**Calculated Grüneisen parameters of crystals that contain lithium**

Listed are 13 crystals that contain lithium together with their Grüneisen parameters. The values were calculated in VASP with LDA. Unlike the other columns, the mean atomic mass is obtained from the formula alone and not from the calculations.

```
crystal	Grüneisen parameter at 300 K	mean atomic mass (u)
Li2Te (antifluorite)	1.16	47
LiAlCu2 (Heusler)	1.76	40
LiCl (rock salt)	1.81	21
Li2AlPd (F-43m)	1.46	37
Li2O (antifluorite)	1.33	10
LiAlAu2 (Heusler)	2.42	107
Li2S (antifluorite)	1.20	15
LiPd2Sn (Heusler)	2.07	85
LiI (rock salt)	2.01	67
LiPd2Ge (Heusler)	2.32	73
LiGa2Rh (Heusler)	1.92	62
Li2MgPb (Heusler)	1.62	61
LiAlAg2 (Heusler)	2.01	62
```

The largest Grüneisen parameter in the table belongs to LiAlAu2 (2.42), the smallest to Li2Te (1.16). Crystals with a higher mean atomic mass tend, on the whole, to have a larger Grüneisen parameter as well. The tendency does not hold for Li2Te and LiCl. With a mean atomic mass of 47 u, Li2Te exceeds LiCl (21 u) in this respect, but its Grüneisen parameter of 1.16 is smaller than that of LiCl, which is 1.81. For LiAlCu2 1.76, LiAlAg2 2.01, LiAlAu2 2.42, which differ only by one element moving down a group of the periodic table, the Grüneisen parameter is larger at each successive step.